## Minimum optical phonon frequency, Fermi velocity and mean nearest-neighbour distance of crystals of space group F-43m

PBEsol calculations in VASP supplied the minimum optical phonon frequency, Fermi velocity and mean nearest-neighbour distance of the 11 crystals of space group F-43m in the following table.

| crystal | min. optical phonon at Γ (cm⁻¹) | mean Fermi velocity (×10⁵ m/s) | mean nearest-neighbour distance (Å) |
|---|---|---|---|
| AlCu2Ru | 174.5 | 5.2 | 2.53 |
| AlNiCu2 | 173.8 | 8.2 | 2.47 |
| GaCu2Ag | 130.1 | 12.1 | 2.60 |
| LiGaAuPt | 119.8 | 10.1 | 2.68 |
| MgZrGaRu | 119.2 | 4.4 | 2.78 |
| Mg2AlPd | 117.7 | 10.4 | 2.77 |
| LiGaInPt | 115.8 | 10.8 | 2.74 |
| CaLiIn2 | 96.4 | 5.8 | 3.11 |
| Na2HgSn | 76.0 | 8.1 | 3.12 |
| MnNiPtGe | 68.4 | 4.6 | 2.59 |
| CaLiPb2 | 68.2 | 6.2 | 3.30 |

- Sorting the table by mean nearest-neighbour distance shows the minimum optical phonon frequency decreasing for the most part.
- MgZrGaRu and MnNiPtGe do not fit the pattern. With 2.78 Å, MgZrGaRu has a larger mean nearest-neighbour distance than MnNiPtGe with 2.59 Å, yet the minimum optical phonon frequency of MgZrGaRu (119.2 cm⁻¹) is higher than that of MnNiPtGe (68.4 cm⁻¹).
- For GaCu2Ag and MnNiPtGe the mean nearest-neighbour distance is nearly equal (2.60 Å, 2.59 Å), while the minimum optical phonon frequency differs markedly (130.1 cm⁻¹, 68.4 cm⁻¹).